The effective hole mass, Young's modulus, Poisson's ratio and elastic constant C12 of crystals of two elements

The table collects calculated effective hole mass, Young's modulus, Poisson's ratio and elastic constant C12 for 6 crystals of two elements. The method was optB88-vdW, and the program CP2K.

```
crystal             hole mass (mₑ)  Young's modulus (GPa)  Poisson's ratio  C12 (GPa)
SiC (zinc blende)              0.5                    449             0.15      120.8
SnC (zinc blende)              0.2                    210             0.19       73.3
MgS (rock salt)                0.5                    143             0.18       35.7
SiGe (zinc blende)             0.1                    133             0.19       42.8
SiSn (zinc blende)             0.1                     91             0.21       33.6
HfS2 (CdI2 type)               0.8                     66             0.23       28.3
```

Dividing the table into the 3 crystals that contain silicon and those that do not gives mean effective hole mass values of 0.2 mₑ and 0.5 mₑ respectively. Ordering the crystals by effective hole mass does not bring any evident order to their elastic constant C12.